## Crystals of space group P4mm: density of states near the Fermi level and Fermi velocity

I ran LDA calculations in VASP on 7 crystals of space group P4mm, and the table below collects their density of states near the Fermi level and Fermi velocity. The geometries come from an earlier relaxation with PBE. The mean atomic mass is not a calculated result. It follows directly from the formula.

```
crystal   mean atomic mass (u)  DOS within 0.2 eV of the Fermi level (states/eV per atom)  mean Fermi velocity (×10⁵ m/s)
MnFeCoPd                 69.03                                                      1.310                            1.81
FeCoNiPt                 92.14                                                      1.038                            2.42
MnFeCoPt                 91.20                                                      0.875                            2.51
ScTaFeCo                 85.17                                                      0.901                            2.63
Ti2ZnPt                  89.05                                                      0.642                            3.14
InCuO2                   52.59                                                      0.380                            4.81
NiPtSiGe                 88.62                                                      0.286                            5.96
```

For Fermi velocity, the range runs from 1.81 ×10⁵ m/s for MnFeCoPd up to 5.96 ×10⁵ m/s for NiPtSiGe. The Fermi velocity and the density of states near the Fermi level tend to move in opposite directions in this table.

ScTaFeCo and MnFeCoPt do not fit the tendency. With 2.63 ×10⁵ m/s against 2.51 ×10⁵ m/s, ScTaFeCo has the higher Fermi velocity, while its density of states near the Fermi level of 0.901 states/eV per atom is higher than the 0.875 states/eV per atom of MnFeCoPt. For the 4 entries that contain iron, the mean Fermi velocity comes to 2.34 ×10⁵ m/s. For the others it is 4.64 ×10⁵ m/s.